## Calculated values of density of states near the Fermi level and degree of spin polarisation near the Fermi level across crystals that contain cobalt

What follows is a table of density of states near the Fermi level and degree of spin polarisation near the Fermi level for 9 crystals that contain cobalt, computed with SIESTA at the vdW-DF-C09 level. The crystal structures used here had already been relaxed with PBEsol before these calculations were run. The mean atomic mass in the table is not a result of the calculations but follows directly from the chemical formula.

```
crystal     structure  mean atomic mass (u)  DOS within 0.2 eV of the Fermi level (states/eV per atom)  degree of spin polarisation (%)
CoNi2Ag3           Cm                    83                                                      1.544                               76
CoNi2Cu3           Cm                    61                                                      1.360                               73
MnCo2Ni5         Cmmm                    58                                                      1.233                               32
ScCo2     cubic Laves                    54                                                      1.204                               25
Fe4Co          I4/mmm                    56                                                      0.722                               25
CoCu3            Cmmm                    62                                                      0.713                               51
CoCu2Ag         P-6m2                    73                                                      0.701                               52
Al2CoAg        P4/mmm                    55                                                      0.449                                4
Al2CoIr        P4/mmm                    76                                                      0.327                               12
```

The degrees of spin polarisation near the Fermi level and densities of states near the Fermi level in the table broadly rise together, so that a crystal with a higher degree of spin polarisation near the Fermi level usually also has a higher density of states near the Fermi level. Set against ScCo2, CoCu2Ag breaks the pattern: with 52 % its degree of spin polarisation near the Fermi level is higher than the 25 % of ScCo2, but with 0.701 states/eV per atom its density of states near the Fermi level is lower than the 1.204 states/eV per atom of ScCo2. The mean degree of spin polarisation near the Fermi level is 60 % among the 3 crystals that contain nickel and 28 % among the rest.